Calculated values of the gap between filled and empty levels and maximum atomic spin moment are reported here for 8 point defects in crystals that contain chlorine. All calculations used LDA as implemented in GPAW. The crystal structures had been relaxed beforehand with PBE.

```
crystal     crystal structure                               defect  gap between filled and empty levels (eV)  max. spin moment of an atom (μB)
Rb2CaSnCl6                 R3           Sr-doped, cell of 30 atoms                                     0.734                              0.27
Cd2HgCl6                    –  Cd vacancy, sheet, cell of 26 atoms                                     0.147                              0.14
MgCdPCl            I2_12_12_1    Cl interstitial, cell of 33 atoms                                     0.135                              0.12
K5Br2Cl3                 C2/m                              16.7% S                                     0.027                              0.43
Li2MnCl4               I4/mmm  Li-on-Mn antisite, cell of 28 atoms                                     0.000                              4.20
Li5PCl2                  P2/m           Mg-doped, cell of 32 atoms                                     0.000                              0.11
CaHCl                P6_3/mmc           Te-doped, cell of 24 atoms                                     0.000                              0.23
Cs2LiCl3                 Cmcm           Te-doped, cell of 24 atoms                                     0.000                              0.35
```

No clear relation between maximum atomic spin moment and gap between filled and empty levels is evident in this table.